**Calculated minimum direct gaps for crystals that contain oxygen**

This table covers 15 crystals that contain oxygen. It shows minimum direct gaps. These were computed with rSCAN, using VASP 6.6.1. The atomic positions and cells were first relaxed with r2SCAN. The mean atomic mass is not a calculated result. It follows from the formula.

| crystal | structure | mean atomic mass (u) | minimum direct gap (eV) |
|---|---|---|---|
| Ba2Nb2O7 | C2/m | 52.0 | 4.787 |
| HfTiO4 | Cm | 48.4 | 3.575 |
| Ba3ZrTi2O9 | Pmm2 | 49.5 | 2.921 |
| ZrTiPb2O6 | P4/mmm | 64.9 | 2.705 |
| HfSiO4 | Cmmm | 45.1 | 2.441 |
| Ba4Ti3O10 | Cmce | 50.2 | 2.409 |
| Ba2ZrTiO6 | P4/mmm | 51.0 | 2.391 |
| TiSnPb2O6 | P4/mmm | 67.7 | 2.167 |
| ZnSn2O3 | C2/m | 58.5 | 1.978 |
| ZrTi2Pb3O9 | P4/mmm | 63.5 | 1.958 |
| BaTiAl2O6 | P4/mmm | 33.5 | 1.010 |
| Ba2NbBiO6 | Amm2 | 67.3 | 0.991 |
| MgIn2GeO6 | P-6m2 | 42.3 | 0.706 |
| W3MoO12 | Pmmm | 52.5 | 0.691 |
| WMoO6 | P4mm | 47.0 | 0.410 |

Ba2Nb2O7 has the largest minimum direct gap, at 4.787 eV. WMoO6 has the smallest, at 0.410 eV. Is mean atomic mass related to minimum direct gap in this table? Not in any clear way. Compare BaTiAl2O6 and Ba2NbBiO6. The minimum direct gap is almost equal (1.010 eV, 0.991 eV). The mean atomic mass is not (33.5 u, 67.3 u).